Computed mean nearest-neighbour distance and bulk modulus for crystals of space group Pmm2

We calculated the mean nearest-neighbour distance and bulk modulus of 10 crystals of space group Pmm2 with PET-MAD-S 1.6, using UPET, and collect the results here.

```
crystal     mean nearest-neighbour distance (Å)  bulk modulus (GPa)
Ti3MoSi3Ge                                2.561                 130
InBSbP                                    2.214                  67
VWC2                                      2.150                 276
Nb3AlPtMo3                                2.572                 188
Cd3SbP                                    2.737                  46
HfTi2TaN4                                 2.160                 238
TiWN2                                     2.149                 285
AlGa7Sb8                                  2.658                  49
MgZnO2                                    1.969                 134
TiWSi2                                    2.609                 178
```

On the whole, a larger mean nearest-neighbour distance goes with a lower bulk modulus, but not in every case. The trend does not hold for HfTi2TaN4 and MgZnO2. With 2.160 Å against 1.969 Å, HfTi2TaN4 has the larger mean nearest-neighbour distance, and still its bulk modulus, at 238 GPa, is higher than that of MgZnO2, at 134 GPa.